### Debye temperature and shear modulus of crystals that contain silver

For 9 crystals that contain silver, the table gives Debye temperature and shear modulus as calculated with SevenNet-0 in SevenNet 0.13.0.

| crystal | elastic Debye temperature (K) | shear modulus (GPa) |
|---|---|---|
| ScAg (CsCl type) | 181.17 | 13 |
| HfAg3 (Cu3Au type) | 200.08 | 28 |
| LuNiAg2O4 (C2/m) | 245.34 | 23 |
| Ba2SrCaAg4Bi4 (C2/m) | 141.80 | 13 |
| Ag2HgSiTeSe2O (Cm) | 137.22 | 9 |
| Li4CuAgAu2O4 (Fmm2) | 258.41 | 23 |
| CaAgAs (P-62m) | 230.94 | 21 |
| Ag3SbO4 (P-43n) | 172.52 | 11 |
| Ag2Te (Cmce) | 118.43 | 8 |

The shear modulus mostly rises with the Debye temperature: a higher Debye temperature tends to mean a higher shear modulus. LuNiAg2O4 and HfAg3 run against this: LuNiAg2O4 has the higher Debye temperature (245.34 K against 200.08 K), yet its shear modulus is lower (23 GPa against 28 GPa). Of all entries, Li4CuAgAu2O4 has the highest Debye temperature (258.41 K) and Ag2Te the lowest (118.43 K).